# Table of density of states near the Fermi level, mean nearest-neighbour distance and density for crystals that contain silicon

The table covers 11 crystals that contain silicon. Their density of states near the Fermi level, mean nearest-neighbour distance and density were obtained from calculations with RPBE in VASP. No calculation is involved in the mean atomic mass. It is fixed by the formula.

\begin{tabular}{lrrrr}
\hline
crystal & DOS within 0.2 eV of the Fermi level (states/eV per atom) & mean nearest-neighbour distance (Å) & mean atomic mass (u) & density (g/cm³) \\
\hline
PtWSi (half-Heusler) & 1.25 & 2.5808 & 135.7 & 12.8 \\
Ir2SiGe (Pmn2\_1) & 0.55 & 2.4725 & 121.3 & 13.0 \\
CoRe2Si (F-43m) & 0.59 & 2.6029 & 114.9 & 14.0 \\
Pt2Si3 (P6\_3/mmc) & 0.31 & 2.4881 & 94.9 & 9.6 \\
TaSi2 (P6\_222) & 0.37 & 2.5927 & 79.0 & 8.8 \\
Pd2SiGe (Pmn2\_1) & 0.31 & 2.5167 & 78.4 & 8.1 \\
CoSi (CsCl type) & 0.79 & 2.4267 & 43.5 & 6.6 \\
ZrTi3Si4 (Pm) & 0.32 & 2.5318 & 43.4 & 4.5 \\
Co2RuSi6 (I4/mmm) & 0.43 & 2.3404 & 43.0 & 5.2 \\
MoSiC2 (R3m) & 0.40 & 1.9454 & 37.0 & 5.2 \\
SiC (WC type) & 0.28 & 2.1021 & 20.0 & 3.6 \\
\hline
\end{tabular}

Where the mean nearest-neighbour distance is larger, the mean atomic mass is usually higher too. TaSi2 has a larger mean nearest-neighbour distance than Ir2SiGe, 2.5927 Å against 2.4725 Å, but a lower mean atomic mass, 79.0 u against 121.3 u. This runs against the trend.